### Lattice parameter c and volume per atom of crystals of the NiAs type that contain tellurium

The lattice parameter c and volume per atom listed here for 12 crystals of the NiAs type that contain tellurium are calculated values (SevenNet-0, SevenNet 0.13.0). The mean atomic mass follows directly from each formula and is not an output of the calculations.

```
crystal	mean atomic mass (u)	c (Å)	volume per atom (Å³)
ZrTe	109	7.94	24.3
TiTe	88	7.25	21.5
CdTe	120	7.24	29.4
GeTe	100	7.15	27.3
MgTe	76	7.03	27.0
ScTe	86	7.00	25.6
PdTe	117	5.97	22.2
RhTe	115	5.70	20.5
PtTe	161	5.66	22.3
CoTe	93	5.28	17.5
NiTe	93	5.27	18.5
FeTe	92	5.06	18.3
```

In this table, a larger volume per atom usually comes with a larger lattice parameter c. Not every pair fits. Although the volume per atom of ScTe is larger than that of TiTe (25.6 Å³, 21.5 Å³), its lattice parameter c, 7.00 Å, is smaller than the 7.25 Å of TiTe. Moving down the group, as in NiTe 5.27 Å, PdTe 5.97 Å, PtTe 5.66 Å, the lattice parameter c does not follow a single direction.